**Calculated band gap and ionisation energy for films with (110) faces**

For 15 films with (110) faces, revPBE calculations in GPAW yield the band gap and ionisation energy shown in the table. The structures are relaxed with PBE first and then used as they are.

| crystal | crystal structure | film | band gap (eV) | ionisation energy (eV) |
|---|---|---|---|---|
| SiO2(110) | C222_1 | 4.4 Å | 5.9 | 7.936 |
| InAgS2(110) | I-42d | 8.4 Å | 1.2 | 5.749 |
| CdSe(110) | zinc blende | 4.4 Å | 1.9 | 5.674 |
| SrCO3(110) | Pnma | 11.2 Å | 3.5 | 5.441 |
| GaCuS2(110) | I-42d | 5.7 Å | 1.1 | 5.397 |
| GaP(110) | zinc blende | 7.8 Å | 1.4 | 5.341 |
| CdTe(110) | zinc blende | 11.7 Å | 1.4 | 5.186 |
| CuInS2(110) | I-42d | 7.9 Å | 0.7 | 4.992 |
| Ga2SbP(110) | – | 9 Å, P at the surface | 0.4 | 4.739 |
| PbTe(110) | rock salt | 9.3 Å | 1.0 | 4.697 |
| AlCuTe2(110) | I-42d | 8.6 Å | 1.0 | 4.678 |
| CuBr(110) | zinc blende | 12.1 Å | 1.6 | 4.595 |
| SiGeSn2(110) | C2/m | 12.2 Å, H-capped | 0.9 | 4.568 |
| GaSb(110) | – | 9 Å, Sb at the surface | 0.6 | 4.315 |
| TiPtSi(110) | half-Heusler | 10.4 Å | 0.2 | 4.059 |

The ionisation energy and the band gap mostly increase together across the table. The trend fails for GaCuS2(110) against CuBr(110): GaCuS2(110) leads in ionisation energy (5.397 eV against 4.595 eV), but its band gap is smaller (1.1 eV against 1.6 eV). With an ionisation energy of 5.441 eV for SrCO3(110) and 5.397 eV for GaCuS2(110), the two match closely, yet their band gaps differ clearly: 3.5 eV against 1.1 eV.